Overview of work function and density of states near the Fermi level in films with (11-20) faces

Unnamed-code calculations at the HSE06 level provide the work function and density of states near the Fermi level listed here for 9 films with (11-20) faces. All calculations start from structures relaxed with r2SCAN.

| crystal | crystal structure | film | work function (eV) | DOS within 0.2 eV of the Fermi level (states/eV per atom) |
|---|---|---|---|---|
| Hf2Ti2C3N(11-20) | R-3m | 7.9 Å | 3.631 | 0.211 |
| VMoN2(11-20) | P-6m2 | 8.4 Å | 4.619 | 0.227 |
| TaGe2(11-20) | P6_222 | 6.6 Å | 4.173 | 0.367 |
| ZnBe6Ni(11-20) | R-3m | 7.3 Å | 5.032 | 0.208 |
| HfTiNbN3(11-20) | P3m1 | 6.2 Å | 3.147 | 0.261 |
| ZrTiC2(11-20) | R-3m | 6.4 Å | 3.441 | 0.125 |
| Al6NiCuPt2(11-20) | P3m1 | 8.3 Å | 4.839 | 0.287 |
| PdTe(11-20) | NiAs type | 10.4 Å | 4.749 | 0.415 |
| HfCu2P2(11-20) | P-3m1 | 9.4 Å | 4.324 | 0.097 |

Of all entries, PdTe(11-20) has the highest density of states near the Fermi level, at 0.415 states/eV per atom, and HfCu2P2(11-20) the lowest, at 0.097 states/eV per atom. There is no clear link between work function and density of states near the Fermi level among these crystals.